**Transverse speed of sound, shear modulus and maximum zone-centre phonon frequency without LO shift for a set of crystals of space group P3m1**

This table holds 19 crystals of space group P3m1. Each row gives the transverse speed of sound, shear modulus and maximum zone-centre phonon frequency without LO shift, calculated with MACE-MPA-0 in MACE.

| crystal | transverse speed of sound (km/s) | shear modulus (GPa) | max. phonon at Γ, no LO shift (cm⁻¹) |
|---|---|---|---|
| LaYTe3 | 1.34 | 10.19 | 146.43 |
| CaZnTeSe | 1.37 | 7.37 | 218.31 |
| CoRhRu | 3.63 | 145.19 | 238.45 |
| FeCoPd | 2.59 | 62.85 | 239.68 |
| SrZn2AsP | 2.55 | 31.80 | 254.41 |
| Co10NiCu | 3.12 | 87.55 | 259.92 |
| Zn4Te2SeS | 2.01 | 20.35 | 276.23 |
| MgZn2Se3 | 2.26 | 22.05 | 300.39 |
| Zn3Cd3SeS5 | 2.10 | 19.81 | 308.60 |
| TiTa2Co8Mo | 2.60 | 72.74 | 323.58 |
| AlRhRu | 3.35 | 102.18 | 337.62 |
| Mg2Cd2SeS3 | 2.09 | 15.84 | 342.20 |
| GaIn3As2N2 | 2.30 | 31.33 | 506.35 |
| CaZn2CdO4 | 2.04 | 20.16 | 523.02 |
| MgCd2Co3O6 | 2.19 | 25.40 | 541.22 |
| TaMo5N6 | 1.98 | 33.16 | 550.32 |
| Ta4SnPbC4 | 1.45 | 23.01 | 562.51 |
| ZnBe3Se2S2 | 3.39 | 42.62 | 574.84 |
| ScAl3In2N6 | 3.64 | 61.89 | 782.28 |

The table shows a trend. The shear modulus is usually higher in crystals whose transverse speed of sound is higher. An exception is MgZn2Se3 against TaMo5N6. Its transverse speed of sound is higher (2.26 km/s against 1.98 km/s), yet its shear modulus is lower (22.05 GPa against 33.16 GPa). Zn3Cd3SeS5 and Ta4SnPbC4 also break the trend. Zn3Cd3SeS5 has the higher transverse speed of sound, 2.10 km/s against 1.45 km/s. Yet its shear modulus is lower than that of Ta4SnPbC4, 19.81 GPa against 23.01 GPa. At the top of the transverse speed of sound scale stands ScAl3In2N6, with 3.64 km/s. At the bottom stands LaYTe3, with 1.34 km/s. These calculations do not show whether all of these crystals can be made. Some of them exist only on paper.